Computed mean nearest-neighbour distance and Fermi velocity for crystals of space group Cmmm that contain tungsten

Calculations with HSE06 in the unnamed code provided the mean nearest-neighbour distance and Fermi velocity of 7 crystals of space group Cmmm that contain tungsten, which are listed in the table below. The mean atomic mass in the table is not a calculated result but follows directly from the chemical formula.

| crystal | mean atomic mass (u) | mean nearest-neighbour distance (Å) | mean Fermi velocity (×10⁵ m/s) |
|---|---|---|---|
| NbW | 138.37 | 2.78 | 7.59 |
| TaW | 182.39 | 2.76 | 7.31 |
| VW | 117.39 | 2.60 | 6.06 |
| RuW | 142.45 | 2.60 | 6.05 |
| IrW | 188.03 | 2.64 | 4.84 |
| TiW | 115.85 | 2.74 | 4.79 |
| HfW2N | 140.04 | 2.14 | 4.21 |

- A crystal with a higher Fermi velocity usually also has a larger mean nearest-neighbour distance, with some exceptions.
- The trend does not hold for VW and TiW. Although the Fermi velocity of VW is higher, at 6.06 ×10⁵ m/s compared with 4.79 ×10⁵ m/s, its mean nearest-neighbour distance is smaller: 2.60 Å against 2.74 Å.
- Along VW 2.60 Å, NbW 2.78 Å, TaW 2.76 Å, where only one element changes down its group, the mean nearest-neighbour distance follows no single direction.